This table holds the calculated density and minimum direct gap of 9 crystals of space group P2_13. The calculations were done in VASP at the r2SCAN level.

| crystal | density (g/cm³) | minimum direct gap (eV) |
|---|---|---|
| RuGe | 10.07 | 0.296 |
| SnSO | 5.88 | 0.714 |
| RhAsTe | 8.50 | 1.082 |
| CoAsS | 6.42 | 1.397 |
| RhPSe | 7.15 | 1.689 |
| IrSbS | 10.26 | 1.861 |
| WSnO4 | 6.14 | 3.865 |
| WGeO4 | 5.54 | 3.916 |
| WPbO4 | 7.52 | 4.873 |

Knowing the density of a crystal here does not tell you much about its minimum direct gap. Of all crystals here, RuGe comes out with the smallest minimum direct gap, 0.296 eV. At the other end is WPbO4, with 4.873 eV.